Formation energy and volume per atom of crystals of space group Cm

Using PBEsol as implemented in VASP, we obtain the formation energy and volume per atom of 15 crystals of space group Cm, shown in the table. The mean atomic mass follows from the formula alone and is not a result of the calculations.

```
crystal,formation energy (eV/atom),volume per atom (Å³),mean atomic mass (u)
Ga2In2Sb3P,-0.0948,29.092,96
Cd2Hg2SeS3,-0.3884,26.029,100
Y3Sc2BN6,-1.4662,12.699,38
Mg3Hg3Se2S4,-0.6992,20.893,80
Ga3Sb3As4P2,-0.0607,23.432,78
YScN2,-1.9340,12.752,40
LiTiV2O6,-2.5659,10.312,25
HfTaSi3Ge,-0.4497,15.647,86
CoNiPt2,-0.0607,12.896,127
InSb3Te4Se2,-0.1988,29.688,115
Cd4HgSe5,-0.4853,28.391,105
In4As2PN,-0.0207,23.848,82
Al2InBAs4,-0.0777,21.622,60
BaCaZrNbO6,-3.1243,13.703,46
Al3Ga2In3N8,-0.6603,12.483,42
```

The largest volume per atom belongs to InSb3Te4Se2, with 29.688 Å³. At the other end, the volume per atom of LiTiV2O6 is smallest, with 10.312 Å³. In most cases, the crystal with the higher mean atomic mass also has the larger volume per atom. CoNiPt2 departs from this trend: its mean atomic mass is higher than that of In4As2PN (127 u against 82 u), yet its volume per atom is smaller (12.896 Å³ against 23.848 Å³). HfTaSi3Ge also departs from the trend. It has the higher mean atomic mass (86 u against 78 u for Ga3Sb3As4P2), yet its volume per atom is smaller (15.647 Å³ against 23.432 Å³). The 3 crystals that contain antimony have a mean volume per atom of 27.404 Å³, and the others one of 17.606 Å³.